Below you will find 14 crystals of space group R3m that contain silicon. Their elastic constant C13, elastic constant C33 and formation energy were calculated with PET-OMat-S, and UPET 0.3.1 was the program used.

| crystal | C13 (GPa) | C33 (GPa) | formation energy (eV/atom) |
|---|---|---|---|
| CdSiAs2 | 31.52 | 97.18 | 0.04 |
| Si5Sn3 | 26.81 | 127.39 | 0.16 |
| Si5Sn2 | 31.54 | 134.90 | 0.14 |
| Si9Pb | 39.65 | 147.15 | 0.16 |
| Si7Ge2Sn | 32.04 | 158.46 | 0.08 |
| Co2PdRuSi8 | 121.81 | 189.58 | -0.35 |
| Fe3SiSn | 51.49 | 191.96 | -0.05 |
| Co2NiPtSi8 | 112.91 | 212.13 | -0.42 |
| Co2NiIrSi8 | 119.48 | 226.31 | -0.43 |
| Hf2CoNiSi2 | 108.12 | 241.90 | -0.71 |
| CoNiRu2Si8 | 129.90 | 245.89 | -0.35 |
| CoNiPdWSi8 | 103.90 | 250.95 | -0.20 |
| NbCrSiC | 141.13 | 267.85 | -0.21 |
| TiSiC2 | 92.90 | 347.70 | -0.07 |

As a general pattern, the elastic constant C13 tends to be lower where the formation energy is higher. Some crystals may not follow it. Looking closely, NbCrSiC and Hf2CoNiSi2 do not fit the pattern. The formation energy is -0.21 eV/atom for NbCrSiC and -0.71 eV/atom for Hf2CoNiSi2, while the elastic constant C13 is 141.13 GPa for NbCrSiC and 108.12 GPa for Hf2CoNiSi2, so the elastic constant C13 of NbCrSiC is higher. The 6 crystals that contain cobalt have a mean formation energy of -0.41 eV/atom. For the others, the mean is 0.03 eV/atom.

These results do not tell us which of the crystals can be made. Some of them have only ever existed on paper.